Computed volume per atom, shear modulus and electronic permittivity of crystals of space group C2/m

I computed volume per atom, shear modulus and electronic permittivity for 11 crystals of space group C2/m with PBEsol, using VASP. The results are in the table.

\begin{tabular}{lrrr}
\hline
crystal & volume per atom (Å³) & shear modulus (GPa) & electronic relative permittivity \\
\hline
Ca2MgC3N6 & 13.0 & 22.77 & 3.449 \\
La2YCu3O6 & 16.8 & 29.04 & 4.974 \\
Na3Y2InS6 & 21.7 & 30.04 & 5.744 \\
Y2Hf2O7 & 15.9 & 30.39 & 3.674 \\
Y2C3N6 & 12.5 & 45.71 & 4.658 \\
Sc2GaCu3O6 & 12.1 & 47.96 & 6.102 \\
Ta2CdO6 & 13.3 & 49.55 & 4.540 \\
Al2InCu3O6 & 11.1 & 64.77 & 5.552 \\
Sr2HfSnO6 & 13.4 & 81.19 & 4.266 \\
Li2AlGaO4 & 8.5 & 92.93 & 3.422 \\
Sc2AlInN4 & 10.9 & 128.96 & 8.442 \\
\hline
\end{tabular}

Sc2AlInN4 has the highest electronic permittivity in the table, 8.442. Li2AlGaO4 has the lowest, 3.422. There is no obvious link between the electronic permittivity and the shear modulus in these data. The 3 crystals that contain indium have a mean electronic permittivity of 6.579. The others average 4.386.